Results for crystals of three elements: mean nearest-neighbour distance and minimum direct gap

The table below lists the mean nearest-neighbour distance and minimum direct gap I have calculated so far for 9 crystals of three elements, using revPBE in SIESTA.

| crystal | structure | mean nearest-neighbour distance (Å) | minimum direct gap (eV) |
|---|---|---|---|
| Ga2AsP | P3m1 | 2.446 | 0.634 |
| VTl3Se4 | I-43m | 2.682 | 1.638 |
| Y3GaN4 | P3m1 | 2.182 | 1.219 |
| Sr3Hf2O7 | I4/mmm | 2.218 | 3.906 |
| NaNbO3 | R3m | 2.047 | 3.276 |
| GaInO3 | R32 | 2.080 | 1.372 |
| ZnBeSe2 | P3m1 | 2.335 | 2.241 |
| TaTl3Se4 | I-43m | 2.772 | 2.294 |
| NaBiO2 | C2/c | 2.302 | 1.093 |

Among these results, NaNbO3 has the smallest mean nearest-neighbour distance (2.047 Å) and TaTl3Se4 the largest mean nearest-neighbour distance (2.772 Å). In this table, the minimum direct gap and the mean nearest-neighbour distance show no clear connection.